### Table of density of states near the Fermi level and work function for sheets that contain titanium

I used VASP 6.6.1 with LDA to calculate the density of states near the Fermi level and work function of 7 sheets that contain titanium. The table collects the results. I had relaxed the crystal structures with PBE+D3(BJ) before these calculations.

\begin{tabular}{lrrr}
\hline
crystal & form & DOS within 0.2 eV of the Fermi level (states/eV per atom) & work function (eV) \\
\hline
TiS2 & 5 layers & 0.2 & 6.06 \\
TiSeS & 3 layers & 0.3 & 5.73 \\
HfTiTe2Se2 & 2 layers & 0.3 & 5.25 \\
TiSe2 & single layer & 0.3 & 5.58 \\
ZrTi2SnTe8 & 3 layers & 0.5 & 5.26 \\
TiCl3 & 3 layers & 0.7 & 5.39 \\
TiBr3 & single layer & 0.8 & 5.16 \\
\hline
\end{tabular}

The work function of TiS2, 6.06 eV, is the largest in the table, and that of TiBr3, 5.16 eV, is the smallest. I find that a higher density of states near the Fermi level usually goes with a smaller work function here. I note TiCl3 and HfTiTe2Se2 as one departure from the rule. The density of states near the Fermi level of TiCl3 (0.7 states/eV per atom) is higher than that of HfTiTe2Se2 (0.3 states/eV per atom), and still its work function, 5.39 eV, is larger than 5.25 eV.